Computed ionisation energy, electron affinity and minimum direct gap of films that contain fluorine

The values in this table are ionisation energy, electron affinity and minimum direct gap for 10 films that contain fluorine, calculated in VASP 6.6.1 at the PBE+D3(BJ) level. The atomic positions and cell shapes were taken from a prior PBE relaxation.

| crystal | crystal structure | film | ionisation energy (eV) | electron affinity (eV) | minimum direct gap (eV) |
|---|---|---|---|---|---|
| Sr2ZnCdP2F2(100) | – | 8 Å, Cd at the surface | 3.5 | 3.0 | 0.471 |
| SrZnPF(100) | – | 8 Å, Zn at the surface | 3.9 | 2.6 | 1.303 |
| Na2ClF(110) | P4/mmm | 13.3 Å | 6.7 | 1.7 | 4.972 |
| Sr2ClF3(11-20) | R3m | 4.2 Å | 6.7 | 1.6 | 5.082 |
| KF(001) | rock salt | 16.3 Å | 6.0 | 0.8 | 5.175 |
| Sr3Cl2F4(111) | – | 10 Å, Cl at the surface | 8.6 | 3.2 | 5.377 |
| BaCaF4(11-20) | R-3m | 8.4 Å | 6.4 | 0.9 | 5.512 |
| SrMgF4(010) | Cmc2_1 | 22.1 Å | 7.9 | 1.6 | 6.313 |
| SrF2(111) | – | 10 Å, F at the surface | 7.7 | 1.4 | 6.370 |
| SrCa2F6(110) | Immm | 13.0 Å | 7.8 | 1.4 | 6.513 |

At the top end of the ionisation energy column sits Sr3Cl2F4(111) with 8.6 eV. At the bottom end sits Sr2ZnCdP2F2(100) with 3.5 eV. If you compare minimum direct gaps and ionisation energies, the crystals with the larger minimum direct gaps mostly also have the higher ionisation energies. SrF2(111) goes against this. Its minimum direct gap is larger than that of Sr3Cl2F4(111) (6.370 eV against 5.377 eV), yet its ionisation energy is lower (7.7 eV against 8.6 eV).